# Computed formation energy and band gap of crystals that contain selenium

The table below lists the formation energy and band gap of 10 crystals that contain selenium. All values were calculated with r2SCAN+SOC in the unnamed plane-wave code.

\begin{tabular}{lrrr}
\hline
crystal & structure & formation energy (eV/atom) & band gap (eV) \\
\hline
CdPb2Te2Se & P-3m1 & -0.4589 & 0.24 \\
ZnCu2PbSe2S2 & Fmm2 & -0.4294 & 0.00 \\
CdPtTeSe & P4/mmm & -0.2460 & 0.00 \\
CuSbSe2 & R-3m & -0.1120 & 0.00 \\
InAgSe2 & I-42d & -0.5350 & 0.36 \\
Zn3SeS2 & Imm2 & -0.9405 & 2.27 \\
Al3AgAs2Se2 & P-4m2 & -0.6670 & 1.60 \\
ZnAlPSe & R3m & -0.7876 & 2.41 \\
HfZnCu2Se4 & I-4 & -0.7459 & 1.28 \\
CaZrSeC & P3m1 & -0.6575 & 1.22 \\
\hline
\end{tabular}

In general, the formation energy tends to be lower where the band gap is larger. A counterexample is provided by Al3AgAs2Se2 and HfZnCu2Se4. With a band gap of 1.60 eV, Al3AgAs2Se2 exceeds the 1.28 eV of HfZnCu2Se4 in this respect, yet its formation energy is higher: -0.6670 eV/atom, as opposed to -0.7459 eV/atom for HfZnCu2Se4. On average, the formation energy is -0.7258 eV/atom for the 4 crystals that contain zinc and -0.4461 eV/atom for the others. The highest formation energy in the table belongs to CuSbSe2, with -0.1120 eV/atom. The lowest formation energy is that of Zn3SeS2, with -0.9405 eV/atom. Computations of this nature leave open whether every one of these crystals can be produced, and a number of them remain theoretical.